## Mean nearest-neighbour distance and formation energy of crystals that contain lead

For 19 crystals that contain lead, mean nearest-neighbour distance and formation energy were calculated with LDA, using VASP 6.6.1. The table gives the results.

```
crystal      structure  mean nearest-neighbour distance (Å)  formation energy (eV/atom)
CaTi2PbO6        I-42m                                2.050                      -3.117
Ru2SnPbO6           R3                                2.059                      -1.341
NbAlPb2O6       P4/mmm                                2.065                      -2.529
AlPb2BiO6       P4/mmm                                2.082                      -1.728
TiPbSO2         P4/mmm                                2.205                      -2.012
Sr2ZrPbO6        Fm-3m                                2.225                      -2.837
Ta3PbS6       P6_3/mcm                                2.489                      -1.212
TaPbSeS           P31m                                2.582                      -0.869
Ta3Pb3Se4S2       P321                                2.603                      -0.811
AlPtPb            Imma                                2.704                      -0.364
GeSn2Pb2          Imm2                                2.769                       0.194
HgPbS2            R-3m                                2.778                      -0.368
In3Pd12Pb        Im-3m                                2.780                      -0.411
CsPbHBr2        P4/mmm                                2.799                      -1.018
Pb5SeS4         I4/mmm                                2.921                      -0.593
SnPbTeSe         I-4m2                                3.042                      -0.362
Sn3PbTe2Se2     I4/mmm                                3.045                      -0.346
CsPbBr3         I4/mcm                                3.054                      -1.537
Mg5Pb              R32                                3.148                      -0.042
```

The table shows a tendency: a larger mean nearest-neighbour distance goes mostly with a higher formation energy. The tendency does not always hold. For CsPbBr3, the mean nearest-neighbour distance is larger than for AlPtPb (3.054 Å against 2.704 Å), and still its formation energy is lower (-1.537 eV/atom against -0.364 eV/atom). Compare CaTi2PbO6 (mean nearest-neighbour distance 2.050 Å, formation energy -3.117 eV/atom) with Ru2SnPbO6 (mean nearest-neighbour distance 2.059 Å, formation energy -1.341 eV/atom). Close in the first, clearly apart in the second. The mean nearest-neighbour distance ranges from 2.050 Å for CaTi2PbO6 to 3.148 Å for Mg5Pb.